Maximum gap near the Fermi level and maximum atomic spin moment for a set of point defects in crystals that contain bromine

We report calculated maximum gap near the Fermi level and maximum atomic spin moment for 8 point defects in crystals that contain bromine. Calculations used HSE06@PBE in GPAW 26.7.0. The calculations used structures relaxed at the PBEsol level.

\begin{tabular}{lrrrr}
\hline
crystal & crystal structure & defect & max. gap near the Fermi level (eV) & max. spin moment of an atom (μB) \\
\hline
K2BrCl & P4/mmm & Br vacancy, cell of 31 atoms & 4.34 & 0.01 \\
Li5BrCl4 & Immm & Cl interstitial, cell of 31 atoms & 4.30 & 0.21 \\
RbMgHBr2 & Pmmm & Br vacancy, cell of 29 atoms & 3.32 & 0.03 \\
Li6BrCl5 & P2/m & Cl vacancy (site 2 of 3), cell of 23 atoms & 3.25 & 0.02 \\
CsBr & CsCl type & Br interstitial, cell of 33 atoms & 2.92 & 0.31 \\
Na2ZnBr4 & Pnma & Br vacancy (site 1 of 3), cell of 27 atoms & 2.74 & 0.29 \\
Sr2BBrN2 & R-3m & Sr vacancy, cell of 23 atoms & 2.34 & 0.16 \\
NbSe2Br2 & – & Hf-doped, sheet, cell of 30 atoms & 1.64 & 0.54 \\
\hline
\end{tabular}

The data show a general trend of maximum gap near the Fermi level falling with increasing maximum atomic spin moment. The Cl interstitial in Li5BrCl4 deviates from this trend: its maximum atomic spin moment (0.21 μB) exceeds that of the Cl vacancy in Li6BrCl5 (0.02 μB), yet its maximum gap near the Fermi level (4.30 eV) is larger than that of the Cl vacancy in Li6BrCl5 (3.25 eV). For the subset of 3 crystals that contain chlorine, the mean maximum gap near the Fermi level is 3.96 eV. For the remaining crystals it is 2.59 eV. The maximum gap near the Fermi level of the Br vacancy in K2BrCl, 4.34 eV, is the maximum of the set. The minimum, 1.64 eV, belongs to Hf-doped NbSe2Br2.